Minimum direct gap and lattice parameter a of crystals with the spinel structure

This table covers 7 crystals with the spinel structure. Its columns give the minimum direct gap and lattice parameter a, computed with PBE using CP2K. The mean atomic mass needs no calculation of this kind. You can read it off the formula.

\begin{tabular}{lrrr}
\hline
crystal & minimum direct gap (eV) & mean atomic mass (u) & a (Å) \\
\hline
Sc2CdO4 & 2.739 & 38.05 & 9.09 \\
MgGa2O4 & 2.902 & 32.54 & 8.50 \\
CaY2Se4 & 2.173 & 76.25 & 12.03 \\
MgAl2S4 & 2.688 & 29.50 & 10.26 \\
Y2ZnSe4 & 0.197 & 79.87 & 11.55 \\
Lu2CdSe4 & 0.631 & 111.18 & 11.68 \\
ZnAl2O4 & 3.841 & 26.19 & 8.18 \\
\hline
\end{tabular}

Put the mean atomic mass next to the minimum direct gap. Where the mean atomic mass is higher, the minimum direct gap is mostly smaller. Not every pair follows this. For Sc2CdO4, the mean atomic mass is 38.05 u, above the 29.50 u of MgAl2S4. But the minimum direct gap of Sc2CdO4 is 2.739 eV, which is larger than the 2.688 eV of MgAl2S4.

Take the 3 crystals that contain selenium as one group. Their minimum direct gap averages 1.000 eV. Everything else averages 3.042 eV. In the table, ZnAl2O4 has the largest minimum direct gap. That value is 3.841 eV. At the other end sits Y2ZnSe4, with 0.197 eV.